## Calculated longitudinal speed of sound and volume per atom of crystals that contain aluminium

This section collects longitudinal speed of sound and volume per atom for 16 crystals that contain aluminium. The values are results of GFN1-xTB calculations carried out with tblite.

```
crystal	structure	longitudinal speed of sound (km/s)	volume per atom (Å³)
AlPd7	Fm-3m	4.027	15.41
AlGa7Sb2As6	R3	4.174	22.69
Al2GaAs3	Cc	4.859	22.42
Al2Ga2SbAsP2	P-4	5.090	23.05
Al6Ga2As7P	Cm	5.099	22.11
Al2In3P5	R3m	5.276	24.44
Al5BAs6	Pmm2	5.366	20.05
Al3Ga3As2P4	Cm	5.540	22.12
Al3As2P	P6_3mc	5.701	21.50
ScAl4Ga2InP8	Pm	5.803	22.03
Al2AsP	Pmmm	5.807	16.82
Al2AsP	Pmmn	5.955	16.80
Al2AsP	C2	6.056	21.46
Al3GaP4	Pm	6.518	21.68
AlP	R-3m	6.545	22.79
Al4GaP5	I-4	6.631	21.62
```

In this table, the volume per atom and the longitudinal speed of sound show no clear relation to each other.